### Computed outward shift of the neighbours, maximum shift of a host atom and defect formation energy for point defects in crystals that contain germanium

Calculations with MACE-MPA-0 in MACE 0.3.16 gave the outward shift of the neighbours, maximum shift of a host atom and defect formation energy of 17 point defects in crystals that contain germanium, which are listed in the table.

```
crystal,crystal structure,defect,mean outward shift of neighbours (Å),max. shift of a host atom (Å),defect formation energy (eV)
Zr3GeO8,I-42m,"O vacancy (3-fold site), cell of 47 atoms",0.2,0.211,3.81
Si2Ge3,R3m,"Si vacancy (site 2 of 4), cell of 29 atoms",-0.3,0.397,2.12
SiGe,P-3m1,"Ge-on-Si antisite (next to 4 Si), −1.2% biaxial strain in the (0001) plane, cell of 32 atoms",0.0,0.043,0.00
SiGe5,R3,"Si-on-Ge antisite (site 5 of 6), cell of 24 atoms",0.0,0.055,0.05
Si3Ge10Sn3,Imm2,"Ge-on-Sn antisite (next to 2 Ge and 2 Si), cell of 32 atoms",-0.1,0.127,-0.10
Si3Ge2,Imm2,"Si vacancy (site 1 of 6), cell of 29 atoms",-0.2,0.274,2.81
CoPtSiGe,Pm,"Ge-on-Si antisite (site 1 of 2), cell of 32 atoms",0.1,0.075,0.45
MnAlGe,P4/nmm,"Al-on-Mn antisite, cell of 24 atoms",0.0,0.137,0.76
Si2Ge4SnPb,I-4,"Pb vacancy, cell of 31 atoms",-0.4,0.391,1.30
SiGe3Sn2N8,R-3m,"N vacancy (next to 2 Ge, 1 Si and 1 Sn), cell of 27 atoms",0.1,0.256,0.87
SiGe2Sn,Cm,"Sn vacancy (site 3 of 3), cell of 23 atoms",-0.4,0.571,1.54
Si5Ge2Sn,R3m,"Sn-on-Si antisite (site 1 of 5), cell of 32 atoms",0.2,0.239,0.33
GeSn3O8,Cmmm,"O vacancy (site 2 of 3), cell of 23 atoms",-0.2,0.773,4.05
GeSn4Te5,R-3m,"Sn-on-Te antisite (site 1 of 3), cell of 30 atoms",-0.1,0.103,1.10
Si8GeSn3,Cm,"Sn-on-Si antisite (site 4 of 8), cell of 36 atoms",0.2,0.180,0.06
Ge3SnPb2,I-4m2,"Pb vacancy, cell of 29 atoms",-0.6,0.740,0.96
GeSb2Te4,–,"Te vacancy (next to 3 Ge and 3 Sb), sheet, cell of 27 atoms",-0.2,0.597,1.30
```

The highest defect formation energy in the table belonged to the O vacancy in GeSn3O8 (4.05 eV), the lowest to the Ge-on-Sn antisite in Si3Ge10Sn3 (-0.10 eV). The defect formation energy mostly rose with the maximum shift of a host atom across the table.

The Pb vacancy in Ge3SnPb2 (maximum shift of a host atom 0.740 Å, defect formation energy 0.96 eV) and the O vacancy in Zr3GeO8 (maximum shift of a host atom 0.211 Å, defect formation energy 3.81 eV) did not fit: the crystal with the larger maximum shift of a host atom had the lower defect formation energy. For the 11 entries that contain silicon, the mean defect formation energy came to 0.86 eV. For the others it came to 2.00 eV.